# Crystals of space group Fm-3m that contain oxygen and their calculated lattice parameter a and Young's modulus

The following table holds 13 crystals of space group Fm-3m that contain oxygen. For each of them the lattice parameter a and Young's modulus were calculated with SevenNet-l3i5, and the program used was SevenNet.

```
crystal       a (Å)  Young's modulus (GPa)
CaTi2GeO6     7.772                    246
K2NbBiO6      8.293                    203
Ba2TaGaO6     8.155                    203
NaHf2BiO6     8.220                    195
BaSrTa2O6     8.200                    187
Ba2ScHfO6     8.421                    176
Ba2MgTeO6     8.236                    176
Sr2GePbO6     8.152                    171
Ba2ScSnO6     8.414                    171
CaLaRu2O6     7.924                    126
LiRePb2O6     8.029                     65
Na6Se2ClO8F  10.498                     51
Ca2TiMoO6     7.921                     16
```

We find no clear connection between the lattice parameter a and the Young's modulus of these crystals. The lattice parameter a ranges from 7.772 Å for CaTi2GeO6 up to 10.498 Å for Na6Se2ClO8F.